**Crystals that contain caesium: mean nearest-neighbour distance and band gap**

The table lists the mean nearest-neighbour distance and band gap of 10 crystals that contain caesium, calculated with PBE in Quantum ESPRESSO 7.5.

<table>
<tr><th>crystal</th><th>structure</th><th>mean nearest-neighbour distance (Å)</th><th>band gap (eV)</th></tr>
<tr><td>CsCaCl3</td><td>cubic perovskite</td><td>2.957</td><td>5.3</td></tr>
<tr><td>CsKPtC2</td><td>P3m1</td><td>2.196</td><td>1.2</td></tr>
<tr><td>Cs2LiLuCl6</td><td>Fm-3m</td><td>2.825</td><td>5.4</td></tr>
<tr><td>Cs2LaTa2O8</td><td>P4/mmm</td><td>2.312</td><td>0.0</td></tr>
<tr><td>Cs2HgPdI3Cl3</td><td>Fmm2</td><td>2.783</td><td>1.3</td></tr>
<tr><td>Cs2KScV2O8</td><td>P3m1</td><td>2.030</td><td>3.1</td></tr>
<tr><td>Cs2InSbBrCl5</td><td>I4mm</td><td>2.954</td><td>0.9</td></tr>
<tr><td>CsRbGeF6</td><td>F-43m</td><td>2.142</td><td>6.0</td></tr>
<tr><td>CsLaNi4As4</td><td>C2/m</td><td>2.540</td><td>0.0</td></tr>
<tr><td>Cs2CdHgCl6</td><td>Fm-3m</td><td>2.891</td><td>0.4</td></tr>
</table>

The mean nearest-neighbour distance does not follow the band gap in any clear way here. The mean nearest-neighbour distance is largest for CsCaCl3, at 2.957 Å, and smallest for Cs2KScV2O8, at 2.030 Å.